Calculated band gap, electron affinity and ionisation energy of films with (110) faces

Here we summarize optB88-vdW calculations in SIESTA of the band gap, electron affinity and ionisation energy for 7 films with (110) faces.

```
crystal,crystal structure,film,band gap (eV),electron affinity (eV),ionisation energy (eV)
LiCl(110),rock salt,7.2 Å,5.21,1.569,6.78
SiC(110),zinc blende,"15.4 Å, H-capped",1.85,3.447,5.30
Si(110),diamond,"15.4 Å, H-capped",1.02,3.888,4.91
Cd3Te2Se(110),–,"14 Å, Se at the surface",0.96,4.419,5.38
CdSnP2(110),I-42d,8.3 Å,0.86,4.485,5.35
Cd3Te2S(110),–,"14 Å, S at the surface",0.82,4.488,5.31
ZrSnS4(110),Imma,5.1 Å,0.83,5.087,5.92
```

On the whole, a larger electron affinity goes with a smaller band gap, but not in every case. One exception is ZrSnS4(110), with an electron affinity of 5.087 eV and a band gap of 0.83 eV, compared with Cd3Te2S(110), with an electron affinity of 4.488 eV and a band gap of 0.82 eV. Its electron affinity is larger, but its band gap is larger.